The basal-plane product of resistivity and mean free path, basal-plane phonon-limited resistivity at 300 K, density and Drude plasma energy of 8 crystals that contain aluminium appear in the table that follows. They come from calculations with r2SCAN, carried out in the unnamed plane-wave code.

\begin{tabular}{lrrrrr}
\hline
crystal & structure & basal-plane product of resistivity and mean free path (×10⁻¹⁶ Ω m²) & basal-plane phonon-limited resistivity at 300 K (μΩ cm) & density (g/cm³) & Drude plasma energy (eV) \\
\hline
Al2Ni & P-3m1 & 10.33 & 6.6 & 4.636 & 6.38 \\
Al4CuIr & I422 & 10.61 & 16.6 & 6.709 & 5.77 \\
TiAl2Cu & P4/mmm & 15.33 & 14.2 & 4.750 & 4.68 \\
Al5W & R32 & 18.07 & 18.2 & 5.836 & 4.39 \\
AlCuPt2 & P4/mmm & 23.77 & 12.3 & 14.512 & 4.36 \\
Ta2Al3Pt & R-3m & 16.70 & 20.3 & 11.434 & 4.00 \\
SrAlSi & P-6m2 & 17.14 & 43.2 & 3.167 & 4.00 \\
Zr2AlSb3 & P-4m2 & 16.14 & 22.0 & 6.999 & 3.76 \\
\hline
\end{tabular}

Crystals with a higher Drude plasma energy tend, on the whole, to have a lower basal-plane phonon-limited resistivity at 300 K. Compare Al4CuIr with AlCuPt2. The Drude plasma energy of Al4CuIr is higher (5.77 eV against 4.36 eV), while its basal-plane phonon-limited resistivity at 300 K is higher (16.6 μΩ cm against 12.3 μΩ cm). The Drude plasma energy is highest for Al2Ni (6.38 eV) and lowest for Zr2AlSb3 (3.76 eV).